**A table of density and effective hole mass for crystals of space group P6_3mc**

Calculations with r2SCAN in VASP 6.6.1 supply the density and effective hole mass of 12 crystals of space group P6_3mc, which the following table sets side by side.

| crystal | density (g/cm³) | hole mass (mₑ) |
|---|---|---|
| CuSeCN | 3.58 | 0.6 |
| AlGa2As3 | 4.75 | 0.2 |
| SrPbO3 | 6.12 | 2.2 |
| AlGa2P3 | 3.53 | 0.3 |
| CdS | 4.71 | 0.4 |
| TaGaC2 | 8.41 | 2.8 |
| NbInC2 | 6.20 | 0.6 |
| MgHgSe2 | 5.69 | 0.2 |
| In2BN3 | 6.29 | 0.2 |
| CsSnP | 4.62 | 0.5 |
| AlGa2N3 | 5.20 | 0.6 |
| Na6ZnSe3S | 3.04 | 0.7 |

The densities scatter without a clear trend when we order the crystals by effective hole mass. Split the table in two: 3 crystals contain carbon and average an effective hole mass of 1.3 mₑ, and the remaining ones average 0.6 mₑ.